For 7 point defects in crystals that contain selenium, the maximum atomic spin moment and gap between filled and empty levels listed in the table are results of calculations carried out with VASP at the HSE06 level. The crystal structures used here had previously been relaxed with r2SCAN.

```
crystal	crystal structure	defect	max. spin moment of an atom (μB)	gap between filled and empty levels (eV)
Cr4AlCuSe8	F-43m	12.5% I	3.44	0.000
PbSe2	I4/mcm	12.5% V	2.38	0.000
MgSe	R3m	P-doped, cell of 24 atoms	0.32	0.000
CdHgSeS	P3m1	Cd vacancy, cell of 35 atoms	0.21	0.049
ZrSe2	P2_1/c	12.5% Ta	0.67	0.469
Ga3InSe4	–	Zn-doped, sheet, cell of 32 atoms	0.17	0.780
Bi2SeO2	I4/mmm	3.85% Ru	3.62	1.327
```

No consistent connection between the maximum atomic spin moment and the gap between filled and empty levels emerges from these data.